**Table of lattice parameter a and bulk modulus for crystals with the fluorite structure**

The table lists the lattice parameter a and bulk modulus of 9 crystals with the fluorite structure, calculated with PBE in GPAW 26.7.0.

```json
[
  {"crystal": "TiO2", "a (Å)": 4.84, "bulk modulus (GPa)": 251},
  {"crystal": "SnO2", "a (Å)": 5.13, "bulk modulus (GPa)": 191},
  {"crystal": "NiPt2", "a (Å)": 5.77, "bulk modulus (GPa)": 180},
  {"crystal": "CeO2", "a (Å)": 5.47, "bulk modulus (GPa)": 174},
  {"crystal": "FeSi2", "a (Å)": 5.41, "bulk modulus (GPa)": 172},
  {"crystal": "NiCu2", "a (Å)": 5.50, "bulk modulus (GPa)": 116},
  {"crystal": "CaCl2", "a (Å)": 6.74, "bulk modulus (GPa)": 39},
  {"crystal": "SnH2", "a (Å)": 5.37, "bulk modulus (GPa)": 39},
  {"crystal": "PbCl2", "a (Å)": 7.06, "bulk modulus (GPa)": 37}
]
```

Bulk modulus and lattice parameter a tend to move in opposite directions in this table. NiPt2 goes against this: its bulk modulus is higher than that of SnH2 (180 GPa against 39 GPa), yet its lattice parameter a is larger (5.77 Å against 5.37 Å). The largest lattice parameter a in the table belongs to PbCl2 (7.06 Å), the smallest to TiO2 (4.84 Å). Averaged over the 3 crystals that contain oxygen, the lattice parameter a is 5.15 Å. For the remaining crystals it is 5.97 Å.